We calculated the densities of states near the Fermi level of 11 crystals of two elements using r2SCAN-L as implemented in VASP 6.6.1, and the results are collected in the following table. Structural relaxation preceded these calculations and was done with r2SCAN. The column of mean atomic masses is derived from the formulas and is not a result of the calculations.

```
crystal	structure	mean atomic mass (u)	DOS within 0.2 eV of the Fermi level (states/eV per atom)
Si7C	C2/m	26.08	0.394
VO2	rutile	27.65	0.495
Sc2C	I4_1/amd	33.97	0.521
Sc2O	I4_1/amd	35.30	0.639
Sc3S2	R-3m	39.80	0.909
Al3Fe4	I4/mmm	43.48	0.439
Al3Ru2	I4/mmm	56.62	0.259
FeNi3	I4/mmm	57.98	0.766
Hf2Si	I4/mcm	128.35	0.370
Hf2Ge	I4/mcm	143.20	0.393
Ir2W	Cmcm	189.43	0.572
```

Within this table, the density of states near the Fermi level and the mean atomic mass show no clear relation to each other. Although Si7C and Hf2Ge have nearly the same density of states near the Fermi level (0.394 states/eV per atom and 0.393 states/eV per atom), their mean atomic masses differ clearly, at 26.08 u and 143.20 u.